Point defects in crystals that contain gallium: outward shift of the neighbours and defect formation energy

For 16 point defects in crystals that contain gallium I have put together the outward shift of the neighbours and defect formation energy below. None of these numbers are measured. They come from SevenNet-l3i5 calculations run in SevenNet 0.13.0.

```
crystal      crystal structure                                                      defect  mean outward shift of neighbours (Å)  defect formation energy (eV)
MnGa4                    Im-3m                         Ga-on-Mn antisite, cell of 30 atoms                                  0.08                         2.739
GaMo2C                P6_3/mmc                         Ga-on-Mo antisite, cell of 32 atoms                                  0.04                         1.367
Al2GaIn3Sb6              P-4m2                  In vacancy (site 2 of 2), cell of 23 atoms                                 -0.33                         1.390
GaInAs2                    R3m                         As-on-In antisite, cell of 28 atoms                                 -0.08                         0.859
MnGaCo2                Heusler                                Co vacancy, cell of 31 atoms                                 -0.05                         0.879
LaGa6Pd                 P4/mmm                                Pd vacancy, cell of 31 atoms                                 -0.12                         1.707
Al3Ga2InP6                P31m         P vacancy (next to 3 Al and 1 Ga), cell of 35 atoms                                  0.21                         3.741
GaAs               zinc blende                         As-on-Ga antisite, cell of 32 atoms                                  0.07                         0.409
Ga7Pd3                   Im-3m                  Ga vacancy (4-fold site), cell of 39 atoms                                  0.09                         0.816
AlGa4InN6                 P3m1           In-on-Ga antisite (site 2 of 4), cell of 36 atoms                                  0.16                         1.328
GaAl3As4                  Amm2          Al-on-As antisite (next to 4 Al), cell of 32 atoms                                  0.10                         2.907
ScGaO3                      Cm           Ga-on-Sc antisite (6-fold site), cell of 30 atoms                                 -0.08                         4.415
AlGa5As6                    Cm           Al-on-As antisite (site 2 of 4), cell of 36 atoms                                  0.05                         2.118
Ga2AsP                      Cm                  As vacancy (site 1 of 2), cell of 31 atoms                                 -0.17                         2.616
TiAlGa                  I4_1md  Ti vacancy (next to 6 Al, 4 Ga and 2 Ti), cell of 23 atoms                                 -0.03                         1.790
Al3Ga3As5N                Pmm2                  Al vacancy (site 3 of 3), cell of 23 atoms                                 -0.31                         2.522
```

I could not find any clear connection between the outward shift of the neighbours and the defect formation energy in these crystals. Each defect is neutral, and its energy is counted relative to the pure elements for any atoms added or removed.